### Niobium-doped crystals that contain oxygen: distance to the site's neighbours, change in volume per atom and maximum gap near the Fermi level

The table below lists the distance to the site's neighbours, change in volume per atom and maximum gap near the Fermi level of 8 niobium-doped crystals that contain oxygen, calculated with r2SCAN+D3(BJ) in the unnamed plane-wave code.

```
crystal    crystal structure                      defect  mean distance to neighbours (Å)  change in volume (%)  max. gap near the Fermi level (eV)
Zr3HfO8                P-4m2  Nb-doped, cell of 48 atoms                           2.0037                -0.288                                3.38
Ba2ZrTiO6              Fm-3m  Nb-doped, cell of 40 atoms                           1.9960                 1.170                                2.86
Zr3TiO8                I-42m  Nb-doped, cell of 48 atoms                           1.9821                -0.299                                3.18
GeO2                  rutile  Nb-doped, cell of 24 atoms                           2.0046                 3.814                                2.06
K3TaO8                 I-42m  Nb-doped, cell of 48 atoms                           2.0282                -0.024                                3.51
HfTiO4                 I-4m2  Nb-doped, cell of 30 atoms                           1.9963                 1.535                                2.96
LiTaO3                   R3c  Nb-doped, cell of 40 atoms                           2.1815                 1.530                                2.82
YTaO4                   C2/c  Nb-doped, cell of 24 atoms                           1.8925                 0.031                                4.26
```

Crystals with a larger change in volume per atom mostly had a smaller maximum gap near the Fermi level, though not in every case. The trend did not hold for Nb-doped YTaO4 and Nb-doped Zr3TiO8: Nb-doped YTaO4 had the larger change in volume per atom (0.031 %, against -0.299 % for Nb-doped Zr3TiO8), but its maximum gap near the Fermi level, 4.26 eV, was larger than that of Nb-doped Zr3TiO8, 3.18 eV. The 3 crystals that contain zirconium had a mean change in volume per atom of 0.194 %, the others one of 1.377 %.